**Calculated layer spacing, interlayer binding energy and mean nearest-neighbour distance of sheets that contain selenium**

Using Quantum ESPRESSO with rev-vdW-DF2, I obtained layer spacing, interlayer binding energy and mean nearest-neighbour distance for 8 sheets that contain selenium. These are listed in the table.

```
crystal                           form  layer spacing (Å)  binding energy of the two layers (J/m²)  mean nearest-neighbour distance (Å)
GaInSe2           parallel, Se over Se             8.9437                                   0.1576                               2.5769
HgGeSe2           parallel, Se over Se             8.3736                                   0.2069                               2.6241
WSe2           turned 180°, Se over Se             7.1707                                   0.2177                               2.5425
GaSe     turned 180°, Se over a hollow             8.0052                                   0.2424                               2.4653
GeSe           turned 180°, Ge over Ge             4.4696                                   0.2513                               2.5549
PbSe        parallel, Pb over a hollow             4.2371                                   0.2796                               2.8270
MoSe2    turned 180°, Se over a hollow             6.6347                                   0.3088                               2.5363
MoSeS     turned 180°, S over a hollow             6.4208                                   0.3256                               2.4545
```

- Of all the crystals, MoSeS has the highest interlayer binding energy, at 0.3256 J/m², and GaInSe2 has the lowest, at 0.1576 J/m².
- In most cases a higher interlayer binding energy goes along with a smaller layer spacing.
- MoSe2 and GeSe are an exception. MoSe2 has the higher interlayer binding energy (0.3088 J/m² against 0.2513 J/m²). Yet its layer spacing is larger, at 6.6347 Å against 4.4696 Å.
- Likewise, MoSeS does not follow the tendency when compared with PbSe. With 0.3256 J/m² it has the higher interlayer binding energy (against 0.2796 J/m² for PbSe), while its layer spacing is larger than that of PbSe, at 6.4208 Å versus 4.2371 Å.